The calculations covered 7 crystals of space group C2/m. They were done in LAMMPS 22 Jul 2025 with MEAM. The table records the mean nearest-neighbour distance, minimum optical phonon frequency and density for each.

| crystal | mean nearest-neighbour distance (Å) | min. optical phonon at Γ (cm⁻¹) | density (g/cm³) |
|---|---|---|---|
| Fe2Co4Ni | 2.4850 | 130.1 | 8.5 |
| FeCo3 | 2.4833 | 129.1 | 8.5 |
| MgAl4 | 2.8712 | 144.2 | 2.5 |
| MnFeCo2Ni4 | 2.5115 | 133.7 | 8.5 |
| FeCo2Ni2 | 2.4912 | 146.8 | 8.6 |
| Co3Pd2 | 2.5777 | 185.3 | 10.2 |
| Li4Mg | 2.9534 | 181.6 | 0.8 |

We saw a tendency in the table. Where the mean nearest-neighbour distance was larger, the minimum optical phonon frequency was mostly higher too. Compare MgAl4 with FeCo2Ni2. The mean nearest-neighbour distance of MgAl4 was 2.8712 Å, that of FeCo2Ni2 was 2.4912 Å. The minimum optical phonon frequency came to 144.2 cm⁻¹ and 146.8 cm⁻¹. So the minimum optical phonon frequency of MgAl4 was lower, against the tendency. The minimum optical phonon frequency was highest for Co3Pd2 (185.3 cm⁻¹) and lowest for FeCo3 (129.1 cm⁻¹).